Using the unnamed code with LDA, we computed the maximum atomic spin moment and density of states near the Fermi level for a set of 8 crystals of four elements, listed in the table that follows. The geometries used here come from an earlier relaxation with PBEsol. Unlike the other columns, the mean atomic mass is taken straight from the formula.

\begin{tabular}{lrrrr}
\hline
crystal & structure & max. spin moment of an atom (μB) & mean atomic mass (u) & DOS within 0.2 eV of the Fermi level (states/eV per atom) \\
\hline
Sr2RuPbO6 & P4/mmm & 1.200 & 57.95 & 0.354 \\
Sr2RuSnO6 & P4/mmm & 0.087 & 49.10 & 0.425 \\
SrHfTi2O6 & R32 & 0.128 & 45.78 & 0.552 \\
FeRuBi2O6 & P4/mmm & 3.020 & 67.09 & 0.521 \\
VRuBi2O6 & P4/mmm & 0.631 & 66.60 & 0.659 \\
FeCoNiPt & Pmmm & 2.791 & 92.14 & 0.790 \\
MnFeNi5Pt & Immm & 3.039 & 74.92 & 0.860 \\
HfCoNiSi2 & I-4m2 & 0.000 & 70.46 & 0.753 \\
\hline
\end{tabular}

The density of states near the Fermi level spans from 0.354 states/eV per atom for Sr2RuPbO6 up to 0.860 states/eV per atom for MnFeNi5Pt. There is a general tendency for a higher density of states near the Fermi level to come with a higher mean atomic mass, with some exceptions. Not every crystal fits, though. Sr2RuPbO6 has a mean atomic mass of 57.95 u against 45.78 u for SrHfTi2O6, but its density of states near the Fermi level, at 0.354 states/eV per atom, is lower than the 0.552 states/eV per atom of SrHfTi2O6. The 5 crystals that contain oxygen have a mean density of states near the Fermi level of 0.502 states/eV per atom, compared with 0.801 states/eV per atom for the rest.